**Results for copper-doped crystals: distance to the site's neighbours and maximum atomic spin moment**

The table lists 15 copper-doped crystals with their distance to the site's neighbours and maximum atomic spin moment. All values were calculated with HSE06 in the unnamed plane-wave code.

```
crystal    crystal structure                      defect  mean distance to neighbours (Å)  max. spin moment of an atom (μB)
Si2N2O                Cmc2_1  Cu-doped, cell of 40 atoms                           1.8588                              0.98
Mg2ZnSe2S             Cmc2_1  Cu-doped, cell of 48 atoms                           2.3887                              0.52
MnPd               CsCl type  Cu-doped, cell of 32 atoms                           2.6901                              4.53
MgHgS2                    Cm  Cu-doped, cell of 32 atoms                           2.3325                              0.55
MnNi3             Cu3Au type  Cu-doped, cell of 32 atoms                           2.5574                              3.97
FeCo2Si              Heusler  Cu-doped, cell of 32 atoms                           2.4755                              3.25
BaMgF4                Cmc2_1  Cu-doped, cell of 24 atoms                           2.0431                              0.84
BiFeO3                   R3c  Cu-doped, cell of 40 atoms                           2.0095                              4.06
GeO2                    Pbcn  Cu-doped, cell of 24 atoms                           1.9127                              0.58
Ge3N4                 P6_3/m  Cu-doped, cell of 42 atoms                           1.8905                              0.86
In2O3                   R-3c  Cu-doped, cell of 30 atoms                           2.0463                              1.08
CaF2                fluorite  Cu-doped, cell of 24 atoms                           2.2976                              0.85
MgWO4                   P2/c  Cu-doped, cell of 24 atoms                           2.1001                              0.81
Mg2AlAgS4              I-42m  Cu-doped, cell of 40 atoms                           2.3343                              0.54
Ga2O3                   C2/m  Cu-doped, cell of 30 atoms                           1.8612                              1.05
```

Across these crystals, the maximum atomic spin moment says little about the distance to the site's neighbours. Of the crystals in the table, 6 contain oxygen. They average 1.9648 Å in distance to the site's neighbours. The remaining crystals average 2.3344 Å.